This section reports formation energy and effective electron mass of 6 crystals that contain carbon, computed with PBEsol+D3 in SIESTA.

| crystal | structure | formation energy (eV/atom) | electron mass (mₑ) |
|---|---|---|---|
| CO2 | C2/c | -1.03 | 0.95 |
| SnH5CI2BrN2 | Pm | -0.69 | 0.39 |
| Si4SnC5 | I-4m2 | 0.02 | 0.29 |
| SiSnC2 | R3m | 0.44 | 0.30 |
| Al2CS | P3m1 | -0.54 | 0.37 |
| SiPbCS | R3m | 0.42 | 0.26 |

A higher formation energy mostly goes with a smaller effective electron mass in this set. The tendency does not hold for SiSnC2 compared with Si4SnC5. With a higher formation energy (0.44 eV/atom, against 0.02 eV/atom for Si4SnC5), SiSnC2 has a larger effective electron mass, 0.30 mₑ against 0.29 mₑ. SiSnC2 has the highest formation energy in this set (0.44 eV/atom). The lowest value is that of CO2 (-1.03 eV/atom). Averaged over the 3 crystals that contain silicon, the formation energy is 0.29 eV/atom, against -0.75 eV/atom for the remaining crystals.